## Values of maximum zone-centre phonon frequency without LO shift and elastic constant C13 for crystals of space group P4/mmm

For 7 crystals of space group P4/mmm, the table gives the maximum zone-centre phonon frequency without LO shift and elastic constant C13, all calculated in SevenNet at the SevenNet-0 level.

```
crystal  max. phonon at Γ, no LO shift (cm⁻¹)  C13 (GPa)
Mg6InSn                                 205.2       31.4
TaCo2Rh                                 223.8      185.6
V4CoRu                                  228.4      133.8
HfVGe2                                  266.9       12.9
K2TiWO6                                 785.9       66.6
Fe2PtRu                                 270.8      239.6
MoTeO6                                  805.3       16.6
```

MoTeO6 comes out on top for maximum zone-centre phonon frequency without LO shift with 805.3 cm⁻¹, while Mg6InSn sits at the bottom with 205.2 cm⁻¹. For this set, the elastic constant C13 and the maximum zone-centre phonon frequency without LO shift look largely unrelated.